## Crystals that contain platinum: calculated elastic constant C11, elastic constant C44 and volume per atom

Listed below are the calculated elastic constant C11, elastic constant C44 and volume per atom of 16 crystals that contain platinum. All values come from PET-OMat-S calculations carried out in UPET.

| crystal | structure | C11 (GPa) | C44 (GPa) | volume per atom (Å³) |
|---|---|---|---|---|
| FeNiPtW | P4mm | 399.9 | 132 | 13.66 |
| Pt5Ir4 | I4/mmm | 392.2 | 122 | 15.09 |
| NiPt3 | Cu3Au type | 295.3 | 93 | 14.52 |
| PdPtSi | P-62m | 268.1 | 76 | 14.76 |
| LuZrPt4 | F-43m | 260.6 | 76 | 18.04 |
| Pt4GeS5 | R-3m | 160.3 | 52 | 16.55 |
| Nb6AlPt | Pm-3 | 273.6 | 49 | 17.66 |
| CoNiPtSi3 | R3m | 185.6 | 47 | 13.89 |
| Pt3Pb | Cu3Au type | 216.1 | 47 | 17.58 |
| Al4Ni3Cu2Pt | P3m1 | 200.6 | 41 | 14.01 |
| Fe3Co2Pt | P-3m1 | 272.3 | 29 | 12.48 |
| Al7Pt | R-3m | 103.9 | 26 | 16.19 |
| Al9Ni2Pt | P4/mmm | 193.5 | 22 | 14.35 |
| Li2Pt | P6/mmm | 99.4 | 18 | 13.52 |
| PtSnO2 | R-3m | 113.3 | 17 | 15.13 |
| Mg3Pt3As4 | P-43m | 104.8 | 12 | 21.64 |

Of all crystals listed, FeNiPtW has the highest elastic constant C11 (399.9 GPa), while Li2Pt has the lowest (99.4 GPa). The table shows a tendency for the elastic constant C11 to be higher in crystals whose elastic constant C44 is higher. One exception concerns Pt4GeS5 and Fe3Co2Pt. The elastic constant C44 is higher for Pt4GeS5 (52 GPa) than for Fe3Co2Pt (29 GPa), while the elastic constant C11 of Pt4GeS5, at 160.3 GPa, is lower than that of Fe3Co2Pt, at 272.3 GPa.